Computed Fermi velocity and density of states near the Fermi level for a set of crystals of three elements

The following table contains calculated values of Fermi velocity and density of states near the Fermi level for 12 crystals of three elements. The calculations were carried out in FLEUR with WC. The crystal structures used here had been relaxed beforehand with a different method, PBE. The mean atomic mass is not calculated in the same way as the other columns. It is obtained from the formula alone.

```
crystal,structure,mean Fermi velocity (×10⁵ m/s),mean atomic mass (u),DOS within 0.2 eV of the Fermi level (states/eV per atom)
AuSbTe2,R3m,8.11,143.5,0.6
CoPtSi,half-Heusler,5.58,94.0,0.5
Al2CoCu,P4/mmm,5.54,44.1,0.4
NiPtSi,half-Heusler,5.49,94.0,0.5
WMoN2,Pmm2,5.38,77.0,0.5
Pd2TeSe,P-6m2,5.01,104.9,0.5
AlWMo,Imm2,4.83,102.3,0.6
NiPdSi,half-Heusler,4.74,64.4,0.7
AlNiCu2,Cmmm,4.71,53.2,0.5
Ni2PI,P-6m2,3.43,68.8,0.8
CoNiMo2,Pmmm,3.32,77.4,0.8
CoNi2Pt,P2/m,2.51,92.8,1.4
```

The Fermi velocity ranges from 2.51 ×10⁵ m/s for CoNi2Pt to 8.11 ×10⁵ m/s for AuSbTe2. When the crystals are compared in pairs, the one with the higher Fermi velocity usually has the lower density of states near the Fermi level. The trend does not hold everywhere. Compared with WMoN2, AuSbTe2 has a higher Fermi velocity (8.11 ×10⁵ m/s against 5.38 ×10⁵ m/s), but its density of states near the Fermi level is higher (0.6 states/eV per atom against 0.5 states/eV per atom). The table can be split into the 6 crystals that contain nickel and the rest. The mean Fermi velocity is 4.03 ×10⁵ m/s for the first group and 5.74 ×10⁵ m/s for the second.